We used UPET with PET-OMAD-S to calculate the bulk modulus, elastic constant C44 and elastic constant C11 of 12 crystals that contain mercury. The table shows the values.

| crystal | structure | bulk modulus (GPa) | C44 (GPa) | C11 (GPa) |
|---|---|---|---|---|
| Cd4HgRh2Si | R3m | 72 | 13 | 124 |
| Zn3CdHgS5 | R3m | 67 | 21 | 98 |
| Mg3HgS4 | P-4m2 | 56 | 25 | 85 |
| MgHg4S5 | R3m | 58 | 13 | 84 |
| Cd2HgSeS2 | P3m1 | 56 | 13 | 82 |
| Cd3HgS4 | P-43m | 60 | 25 | 72 |
| Hg2TeSe | R3m | 44 | 10 | 66 |
| Hg3Te2S | P3m1 | 44 | 10 | 66 |
| Hg2TeS | P3m1 | 47 | 5 | 62 |
| HgSe2 | Pa-3 | 50 | 16 | 59 |
| TiCu2HgTe4 | I-42m | 53 | 9 | 59 |
| HgCdTe2 | P6_3mc | 39 | 9 | 53 |

The elastic constant C11 is highest for Cd4HgRh2Si and lowest for HgCdTe2. The elastic constant C11 tends to be higher in crystals whose bulk modulus is higher. An exception is TiCu2HgTe4. Its bulk modulus is higher than that of Hg2TeSe (53 GPa against 44 GPa), but its elastic constant C11 is lower: 59 GPa against 66 GPa. Cd3HgS4 and Mg3HgS4 are also an exception. Cd3HgS4 has the higher bulk modulus (60 GPa against 56 GPa), yet its elastic constant C11 is lower (72 GPa against 85 GPa). For the 5 crystals that contain tellurium, the mean elastic constant C11 is 61 GPa, against 86 GPa for the rest.